Crystals of space group P4/mmm that contain oxygen: band gaps

In this exercise we work with 15 crystals of space group P4/mmm that contain oxygen, whose band gaps were computed at the LDA level in FLEUR. The crystal structures used here had previously been relaxed with r2SCAN. The mean atomic mass is not a calculated result: it follows directly from the formula. Compared with measurement, band gaps from LDA are usually too small.

```
crystal     mean atomic mass (u)  band gap (eV)
BaSbPO2                       64          0.000
Sr2NbPbO6                     57          0.000
BaTi2PbO6                     54          1.820
Sr2TiIrO6                     51          0.000
BaCaSn2O6                     51          1.115
Sr3Zr2SnO9                    47          2.882
LaLuAl2O6                     46          3.137
Sr2TiSnO6                     44          1.843
MgCdO2                        42          0.316
Sr2TiRuO6                     42          0.000
Sr2TiNbO6                     41          0.000
BaZrAl2O6                     38          1.684
NaLaTi2O6                     35          1.903
LaAl2FeO6                     34          0.000
Ca2TiSnO6                     34          1.788
```

Similar band gap does not guarantee similar mean atomic mass, as BaTi2PbO6 (1.820 eV, 54 u) and Ca2TiSnO6 (1.788 eV, 34 u) show. Within this table, band gap and mean atomic mass show no clear relation. If only the 4 crystals that contain tin are taken, the mean band gap is 1.907 eV. Without them it is 0.805 eV.